All the values in the table below come from calculations, not measurements: PBE+D3(BJ) in VASP was used to work out the minimum direct gap and energy above the bulk of 10 sheets that contain bromine.

| crystal | form | minimum direct gap (eV) | energy above the bulk (J/m²) |
|---|---|---|---|
| Pt2PBr | single layer | 1.1 | 0.51 |
| Bi2I5Br | 4 layers | 2.2 | 0.20 |
| SbBrO | 2 layers | 2.3 | 0.32 |
| ZnGeBr6 | 3 layers | 1.4 | 0.22 |
| MgCdBr2Cl2 | 2 layers | 3.6 | 0.20 |
| LiCuBr2 | 4 layers | 2.0 | 0.31 |
| Sb4AsTe4Br | 2 layers | 0.3 | 0.44 |
| Hf2BrN2Cl | 3 layers | 1.9 | 0.31 |
| SbBr3 | single layer | 2.7 | 0.18 |
| Ag4I2BrCl | 2 layers | 1.4 | 0.35 |

Of the crystals in the table, MgCdBr2Cl2 has the largest minimum direct gap, at 3.6 eV, and Sb4AsTe4Br has the smallest, at 0.3 eV. In most cases, a crystal whose energy above the bulk is higher has a smaller minimum direct gap. Compared with ZnGeBr6, SbBrO has the higher energy above the bulk (0.32 J/m² against 0.22 J/m²), yet its minimum direct gap of 2.3 eV is larger than the 1.4 eV of ZnGeBr6.